### Calculated band gap, ionisation energy and electron affinity of single layers

Listed below are the band gap, ionisation energy and electron affinity of 14 single layers. All values are calculated, with optB86b-vdW as the method and VASP as the program. Structural relaxation had been carried out in advance with PBEsol, and the resulting geometries were used as given.

| crystal | band gap (eV) | ionisation energy (eV) | electron affinity (eV) |
|---|---|---|---|
| HfS2 | 1.074 | 7.0 | 6.0 |
| ZrTi2S6 | 0.235 | 6.0 | 5.8 |
| ZrSn2S6 | 0.951 | 6.7 | 5.8 |
| Hf3Se5S | 0.875 | 6.5 | 5.6 |
| HfSe2 | 0.845 | 6.5 | 5.6 |
| ZrHf2S6 | 1.131 | 6.5 | 5.3 |
| CrClO | 0.691 | 5.7 | 5.0 |
| InClO | 2.783 | 7.8 | 5.0 |
| Bi3SbTe6 | 0.871 | 5.4 | 4.5 |
| GeSe | 0.908 | 4.4 | 3.4 |
| Ge4Se3S | 1.002 | 4.4 | 3.4 |
| Ge2SeS | 1.117 | 4.5 | 3.4 |
| Ge4SeS3 | 1.200 | 4.6 | 3.4 |
| GeS | 1.312 | 4.6 | 3.3 |

Taking separately the 5 crystals that contain germanium, one obtains a mean ionisation energy of 4.5 eV. The other crystals give a mean of 6.5 eV. In general, the higher the ionisation energy, the larger the electron affinity, with some exceptions. One departure from the trend concerns InClO and ZrTi2S6. With an ionisation energy of 7.8 eV, InClO lies above ZrTi2S6 at 6.0 eV, but its electron affinity, 5.0 eV, is smaller than that of ZrTi2S6, 5.8 eV.